For 12 point defects in crystals that contain aluminium, outward shift of the neighbours and maximum shift of a host atom were calculated with VASP 6.6.1 at the PBE level, and the results are collected below.

```json
[
  {"crystal": "Al6As3PN2", "crystal structure": "P31m", "defect": "N vacancy, cell of 35 atoms", "mean outward shift of neighbours (Å)": 0.0, "max. shift of a host atom (Å)": 0.59},
  {"crystal": "AlInSbAs", "crystal structure": "Pmm2", "defect": "In-on-Sb antisite, cell of 32 atoms", "mean outward shift of neighbours (Å)": 0.0, "max. shift of a host atom (Å)": 0.38},
  {"crystal": "Al5InAs3P3", "crystal structure": "Cm", "defect": "Al-on-P antisite (site 1 of 3), cell of 24 atoms", "mean outward shift of neighbours (Å)": 0.1, "max. shift of a host atom (Å)": 0.31},
  {"crystal": "InAlN2", "crystal structure": "Pmc2_1", "defect": "In-on-Al antisite, cell of 32 atoms", "mean outward shift of neighbours (Å)": 0.2, "max. shift of a host atom (Å)": 0.23},
  {"crystal": "Al2InP3", "crystal structure": "P3m1", "defect": "In-on-P antisite (next to 3 Al and 1 In), cell of 24 atoms", "mean outward shift of neighbours (Å)": 0.2, "max. shift of a host atom (Å)": 0.22},
  {"crystal": "BaSrAl8", "crystal structure": "C2/m", "defect": "Al vacancy (site 1 of 3), cell of 29 atoms", "mean outward shift of neighbours (Å)": -0.1, "max. shift of a host atom (Å)": 0.17},
  {"crystal": "AlGaIn2N4", "crystal structure": "Cm", "defect": "In-on-Ga antisite (site 1 of 2), cell of 32 atoms", "mean outward shift of neighbours (Å)": 0.2, "max. shift of a host atom (Å)": 0.16},
  {"crystal": "Al6GaAs7", "crystal structure": "R3m", "defect": "As-on-Al antisite (site 3 of 6), cell of 42 atoms", "mean outward shift of neighbours (Å)": 0.1, "max. shift of a host atom (Å)": 0.14},
  {"crystal": "Hf5Al2C3", "crystal structure": "R-3m", "defect": "C vacancy (site 2 of 2), cell of 29 atoms", "mean outward shift of neighbours (Å)": 0.1, "max. shift of a host atom (Å)": 0.07},
  {"crystal": "ScAlGa2N4", "crystal structure": "R3m", "defect": "Al-on-Ga antisite (site 1 of 2), +0.8% biaxial strain in the (0001) plane, cell of 32 atoms", "mean outward shift of neighbours (Å)": 0.0, "max. shift of a host atom (Å)": 0.04},
  {"crystal": "MgAlAg2", "crystal structure": "Heusler", "defect": "Ag-on-Mg antisite, cell of 32 atoms", "mean outward shift of neighbours (Å)": 0.0, "max. shift of a host atom (Å)": 0.03},
  {"crystal": "GaAlP2", "crystal structure": "P-4m2", "defect": "Al-on-Ga antisite (site 1 of 2), cell of 24 atoms", "mean outward shift of neighbours (Å)": 0.0, "max. shift of a host atom (Å)": 0.00}
]
```

As far as this table goes, knowing the maximum shift of a host atom says little about the outward shift of the neighbours.